## Crystals of space group P31m that contain nitrogen, calculated formation energy, density and lattice parameter a

For 9 crystals of space group P31m that contain nitrogen, we calculated the formation energy, density and lattice parameter a with MACE-MPA-0+D3(BJ), using MACE. The results are collected in the table below. The column with the mean atomic mass needs no calculation, since the formula fixes it.

| crystal | formation energy (eV/atom) | density (g/cm³) | mean atomic mass (u) | a (Å) |
|---|---|---|---|---|
| AlB5N6 | -1.2237 | 3.5 | 13.8 | 4.56 |
| Al5GaN6 | -1.3974 | 3.8 | 24.1 | 5.41 |
| Al5InN6 | -1.2881 | 4.1 | 27.8 | 5.50 |
| ScAl2Ga3N6 | -1.1133 | 4.7 | 32.7 | 5.55 |
| AlIn2Si3C3N3 | -0.4020 | 4.9 | 34.9 | 5.55 |
| B6As5N | -0.0064 | 5.0 | 37.8 | 5.64 |
| AlIn5N6 | -0.2855 | 6.4 | 57.1 | 6.03 |
| B6Sb5N | 0.3720 | 6.1 | 57.3 | 6.13 |
| Ga6As5N | -0.2783 | 5.4 | 67.2 | 6.68 |

The lattice parameter a ranges from 4.56 Å for AlB5N6 to 6.68 Å for Ga6As5N. The mean atomic mass and the lattice parameter a broadly follow each other in this table: where one is higher, the other is mostly larger. The 6 crystals that contain aluminium have a mean lattice parameter a of 5.43 Å, the others one of 6.15 Å.